Calculated Poisson's ratio, transverse speed of sound and longitudinal speed of sound for crystals that contain phosphorus

We ran PET-OMAD-S calculations in UPET for 13 crystals that contain phosphorus. The table shows the resulting Poisson's ratio, transverse speed of sound and longitudinal speed of sound.

| crystal | Poisson's ratio | transverse speed of sound (km/s) | longitudinal speed of sound (km/s) |
|---|---|---|---|
| In2BBi2P (I-4m2) | 0.3417 | 1.7 | 3.4 |
| In2CdSnAs3P (P1) | 0.2954 | 2.2 | 4.0 |
| In2AsP (F-43m) | 0.2932 | 2.3 | 4.3 |
| Ga7Sb3As2P2 (P1) | 0.2552 | 2.6 | 4.5 |
| Nb2Cd3SbP3 (R3m) | 0.3851 | 2.0 | 4.5 |
| In2PN (P3m1) | 0.3167 | 2.5 | 4.8 |
| Al3Ga3Sb2As3P (Cm) | 0.2615 | 2.8 | 4.9 |
| GaIn3P4 (P-4m2) | 0.2916 | 2.7 | 4.9 |
| Al2InAs2P (I-4m2) | 0.2975 | 2.8 | 5.2 |
| Ga5As2PN2 (R3m) | 0.3080 | 2.7 | 5.2 |
| Al5GaInAs6P (Cm) | 0.2774 | 2.9 | 5.3 |
| Sc4Ga3PN8 (Pm) | 0.3491 | 3.3 | 6.9 |
| Al5BPN5 (P3m1) | 0.2440 | 5.9 | 10.1 |

- Al5BPN5 has the highest transverse speed of sound here (5.9 km/s). In2BBi2P has the lowest (1.7 km/s).
- In this table, transverse speed of sound and longitudinal speed of sound tend to rise together.
- The tendency does not hold for Al3Ga3Sb2As3P compared with Ga5As2PN2. Al3Ga3Sb2As3P has the higher transverse speed of sound, 2.8 km/s against 2.7 km/s. Its longitudinal speed of sound of 4.9 km/s is still lower than the 5.2 km/s of Ga5As2PN2.
- Among the entries, 4 contain aluminium. Their transverse speed of sound averages 3.6 km/s, while the other crystals average 2.4 km/s.